Listed here are 11 crystals that contain copper together with their elastic constant C11 and shear modulus, which were computed with EAM using LAMMPS 22 Jul 2025.

| crystal | C11 (GPa) | shear modulus (GPa) |
|---|---|---|
| Co3Ni4Cu (P4mm) | 298 | 74 |
| Co5CuPt2 (P3m1) | 256 | 52 |
| Ni2CuPt (P3m1) | 249 | 53 |
| Co3Cu3Pt2 (P4mm) | 206 | 52 |
| Fe2NiCu (P3m1) | 200 | 40 |
| Co2Cu2Ag (R3m) | 197 | 39 |
| CoCu2Ag3 (P4mm) | 160 | 33 |
| AlCuAu2 (I-4m2) | 157 | 36 |
| Al5Cu (R-3c) | 150 | 32 |
| Al2Cu4Pt (R3m) | 147 | 31 |
| TiCu (CsCl type) | 125 | 35 |

At one end of the range stands Co3Ni4Cu, whose shear modulus of 74 GPa is the highest in the table, and at the other end Al2Cu4Pt, with 31 GPa. The elastic constant C11 and the shear modulus tend to rise together: where the elastic constant C11 is higher, the shear modulus is mostly higher too.

This is not without exceptions. Al5Cu, whose elastic constant C11 of 150 GPa is higher than that of TiCu (125 GPa), has a shear modulus of 32 GPa, which is lower than the 35 GPa of TiCu. The 3 crystals that contain nickel have a mean shear modulus of 56 GPa, while the remaining ones average 39 GPa.